This entry records the bulk modulus, Young's modulus and formation energy of 8 crystals of space group Pmmm. The values came from MACE-MPA-0 calculations run in MACE.

| crystal | bulk modulus (GPa) | Young's modulus (GPa) | formation energy (eV/atom) |
|---|---|---|---|
| Ni2CuSn | 144.32 | 162.8 | −0.1106 |
| Fe2NiPt | 188.87 | 206.8 | −0.1354 |
| Zr2Al12WMo | 135.50 | 212.4 | −0.3494 |
| FeNi2Mo | 193.60 | 224.7 | 0.0253 |
| FeNiPt2 | 214.37 | 232.1 | −0.1979 |
| SiGeSn6O16 | 184.07 | 233.3 | −1.8808 |
| MnFeNi5Pt | 201.73 | 255.6 | −0.1506 |
| ZrHfTi2N4 | 260.89 | 337.2 | −1.7330 |

ZrHfTi2N4 came out with the highest Young's modulus (337.2 GPa), while Ni2CuSn had the lowest Young's modulus (162.8 GPa). The table showed a tendency for the bulk modulus to be higher in crystals whose Young's modulus was higher. SiGeSn6O16 and FeNi2Mo were one exception. Although SiGeSn6O16 had the higher Young's modulus (233.3 GPa, against 224.7 GPa for FeNi2Mo), its bulk modulus of 184.07 GPa was lower than the 193.60 GPa of FeNi2Mo. Averaged over the 5 crystals that contain nickel, the Young's modulus was 216.4 GPa, against 261.0 GPa for the rest.